**Crystals of space group R3m that contain sulfur compared by elastic constant C33 and Debye temperature**

Using UPET, the elastic constant C33 and Debye temperature of 9 crystals of space group R3m that contain sulfur were calculated with PET-OMat-S. The results are set out in the table below. The column for mean atomic mass is included for comparison. It is fixed by the formula rather than obtained from the calculations.

| crystal | C33 (GPa) | mean atomic mass (u) | elastic Debye temperature (K) |
|---|---|---|---|
| Hg5TeSeS3 | 75 | 131 | 147.6 |
| ZnHg3Se3S | 79 | 117 | 171.1 |
| Cd5TeSeS3 | 80 | 86 | 192.3 |
| Mg3ZnSe3S | 84 | 51 | 269.8 |
| Zn5TeSeS3 | 113 | 63 | 286.5 |
| ZnBe3Se3S | 148 | 45 | 415.6 |
| BeHgS2 | 158 | 68 | 272.3 |
| ZnBe3SeS3 | 181 | 33 | 505.4 |
| YNbCS | 235 | 56 | 486.8 |

Looking down the column for Debye temperature, we find the highest value for ZnBe3SeS3 (505.4 K) and the lowest for Hg5TeSeS3 (147.6 K). As a rule, though not always, the crystals whose Debye temperature is higher are also those whose elastic constant C33 is higher. Not every pair fits, however. For Zn5TeSeS3 and BeHgS2 the Debye temperature is 286.5 K and 272.3 K, and the elastic constant C33 is 113 GPa and 158 GPa, so the higher Debye temperature here goes with the lower elastic constant C33.